## Calculated lattice parameter c, minimum optical phonon frequency, formation energy and longitudinal speed of sound for crystals of the WC type

Below are the lattice parameter c, minimum optical phonon frequency, formation energy and longitudinal speed of sound of 14 crystals of the WC type. All values were calculated with MACE-MPA-0 in MACE.

| crystal | c (Å) | min. optical phonon at Γ (cm⁻¹) | formation energy (eV/atom) | longitudinal speed of sound (km/s) |
|---|---|---|---|---|
| CrC | 2.61 | 368.3 | 0.0539 | 8.40 |
| MoC | 2.85 | 441.3 | -0.0842 | 8.02 |
| WN | 2.87 | 468.9 | -0.2588 | 6.86 |
| WC | 2.87 | 579.0 | -0.1204 | 7.26 |
| NbN | 2.88 | 525.0 | -1.0869 | 8.90 |
| TaC | 2.89 | 354.1 | -0.2690 | 5.51 |
| WP | 3.24 | 290.2 | -0.3330 | 6.27 |
| CoRh | 4.19 | 157.1 | 0.0503 | 6.05 |
| CuRh | 4.30 | 105.8 | 0.0696 | 5.24 |
| CuIr | 4.31 | 105.4 | 0.1002 | 4.80 |
| TaCu | 4.59 | 69.4 | 0.2836 | 3.44 |
| CoAg | 4.60 | 82.5 | 0.4528 | 4.58 |
| TmSc | 5.34 | 108.2 | 0.0257 | 3.53 |
| CaEu | 6.47 | 59.2 | 0.0037 | 2.75 |

As a tendency, the longitudinal speed of sound decreases as the lattice parameter c increases, so crystals with a larger lattice parameter c mostly show a lower longitudinal speed of sound. An exception is NbN, whose lattice parameter c of 2.88 Å is larger than that of MoC (2.85 Å), while its longitudinal speed of sound, 8.90 km/s, is higher than that of MoC, 8.02 km/s. The longitudinal speed of sound ranges from 2.75 km/s for CaEu to 8.90 km/s for NbN. The 4 crystals that contain carbon have a mean longitudinal speed of sound of 7.30 km/s, while the others have one of 5.24 km/s.